### Computed change in volume per atom and substitution energy for selected germanium-doped crystals

We calculated the change in volume per atom and substitution energy for 8 germanium-doped crystals with SG4 in VASP 6.6.1. The results are given in the table.

| crystal | crystal structure | defect | change in volume (%) | substitution energy (eV) |
|---|---|---|---|---|
| ZrSiO4 | I4_1/amd | Ge-doped, cell of 36 atoms | 1.279 | 3.67 |
| SrSiO3 | cubic perovskite | Ge-doped, cell of 40 atoms | 1.562 | 2.82 |
| FeSi | CsCl type | Ge-doped, cell of 32 atoms | 0.840 | 1.27 |
| CdCu2SiS4 | Pmn2_1 | Ge-doped, cell of 32 atoms | 0.833 | 0.90 |
| InP | rock salt | Ge-doped, cell of 32 atoms | 0.934 | 0.55 |
| Ca3SnO | Pm-3m | Ge-doped, cell of 40 atoms | -0.812 | 0.44 |
| SrSnO3 | Imma | Ge-doped, cell of 30 atoms | -2.732 | 0.22 |
| ZnCuAgSiTe4 | I-4 | Ge-doped, cell of 32 atoms | 0.625 | 0.01 |

At one end of the range stood Ge-doped SrSiO3, with a change in volume per atom of 1.562 %, the largest change in volume per atom in the table. At the other end stood Ge-doped SrSnO3, with -2.732 %. On the whole, the substitution energy was higher where the change in volume per atom was larger.

This did not hold for Ge-doped SrSiO3 and Ge-doped ZrSiO4. Although the change in volume per atom was larger for Ge-doped SrSiO3 (1.562 %) than for Ge-doped ZrSiO4 (1.279 %), the substitution energy of Ge-doped SrSiO3 (2.82 eV) was lower than that of Ge-doped ZrSiO4 (3.67 eV). We split the table into the 5 crystals that contain silicon and the others. The mean change in volume per atom was 1.028 % for the first group and -0.870 % for the second.